# Results for crystals that contain aluminium: density and volume per atom

Listed below are the density and volume per atom of 13 crystals that contain aluminium, each of them calculated at the r2SCAN+D4 level with VASP.

| crystal | density (g/cm³) | volume per atom (Å³) |
|---|---|---|
| LiAlO2 (R-3m) | 3.46 | 7.910 |
| AlB3N4 (P-6m2) | 2.24 | 10.708 |
| LaAlO3 (Imma) | 6.58 | 10.790 |
| AlBiO3 (R3c) | 8.65 | 10.903 |
| Al3InN4 (P-43m) | 4.56 | 11.469 |
| BaAlCuH6 (F-43m) | 3.74 | 11.545 |
| InAlN2 (Pmn2_1) | 5.58 | 12.643 |
| AlAsO4 (I-4) | 2.91 | 15.774 |
| GaAlAs2 (P-4m2) | 4.54 | 22.564 |
| AlInP2 (Pmn2_1) | 3.73 | 22.685 |
| AlInAs2 (P-4m2) | 4.80 | 25.221 |
| AlSb (zinc blende) | 4.22 | 29.256 |
| AlGaIn2Te2Se2 (Pm) | 5.06 | 30.361 |

In this table, the volume per atom and the density do not appear to be related in any clear way. If the mean atomic mass is expressed in u and the volume per atom in Å³, their ratio multiplied by 1.6605 gives the density of the crystal in g/cm³.

The highest density in the table is found for AlBiO3, namely 8.65 g/cm³, and the lowest for AlB3N4, namely 2.24 g/cm³. AlB3N4 and LaAlO3 have nearly the same volume per atom, 10.708 Å³ and 10.790 Å³, yet their values of density differ clearly, at 2.24 g/cm³ and 6.58 g/cm³.